## Crystals of space group Cmcm and their maximum zone-centre phonon frequency without LO shift, Poisson's ratio and longitudinal speed of sound

The numbers below are calculated, not measured. They give maximum zone-centre phonon frequency without LO shift, Poisson's ratio and longitudinal speed of sound for 9 crystals of space group Cmcm, from MACE-MPA-0+D3(BJ) runs in MACE.

```json
[
  {"crystal": "CsAgO", "max. phonon at Γ, no LO shift (cm⁻¹)": 499.69, "Poisson's ratio": 0.3672, "longitudinal speed of sound (km/s)": 2.63},
  {"crystal": "CuAgSe", "max. phonon at Γ, no LO shift (cm⁻¹)": 238.78, "Poisson's ratio": 0.3326, "longitudinal speed of sound (km/s)": 3.02},
  {"crystal": "LiAgS", "max. phonon at Γ, no LO shift (cm⁻¹)": 391.09, "Poisson's ratio": 0.3071, "longitudinal speed of sound (km/s)": 3.20},
  {"crystal": "SrAgPO4", "max. phonon at Γ, no LO shift (cm⁻¹)": 1008.65, "Poisson's ratio": 0.3804, "longitudinal speed of sound (km/s)": 4.87},
  {"crystal": "CdAgPO4", "max. phonon at Γ, no LO shift (cm⁻¹)": 1006.32, "Poisson's ratio": 0.3693, "longitudinal speed of sound (km/s)": 4.98},
  {"crystal": "SiPbO3", "max. phonon at Γ, no LO shift (cm⁻¹)": 713.82, "Poisson's ratio": 0.2534, "longitudinal speed of sound (km/s)": 5.15},
  {"crystal": "CaAgPO4", "max. phonon at Γ, no LO shift (cm⁻¹)": 1028.35, "Poisson's ratio": 0.3214, "longitudinal speed of sound (km/s)": 5.81},
  {"crystal": "MgAgPO4", "max. phonon at Γ, no LO shift (cm⁻¹)": 1046.49, "Poisson's ratio": 0.3494, "longitudinal speed of sound (km/s)": 5.87},
  {"crystal": "Y3NbO7", "max. phonon at Γ, no LO shift (cm⁻¹)": 872.49, "Poisson's ratio": 0.2771, "longitudinal speed of sound (km/s)": 7.27}
]
```

The longitudinal speed of sound ranges from 2.63 km/s for CsAgO to 7.27 km/s for Y3NbO7. There is a rough trend. A higher longitudinal speed of sound mostly comes with a higher maximum zone-centre phonon frequency without LO shift. SiPbO3 and SrAgPO4 go against this. SiPbO3 has the higher longitudinal speed of sound of the two (5.15 km/s against 4.87 km/s), but its maximum zone-centre phonon frequency without LO shift is lower: 713.82 cm⁻¹ against 1008.65 cm⁻¹. Y3NbO7 and CaAgPO4 are another exception. Y3NbO7 has the higher longitudinal speed of sound, 7.27 km/s against 5.81 km/s. Still, its maximum zone-centre phonon frequency without LO shift is lower, 872.49 cm⁻¹ against 1028.35 cm⁻¹. In MgAgPO4 5.87 km/s, CaAgPO4 5.81 km/s, SrAgPO4 4.87 km/s, one element is replaced by the next one down its group. Each step lowers the longitudinal speed of sound.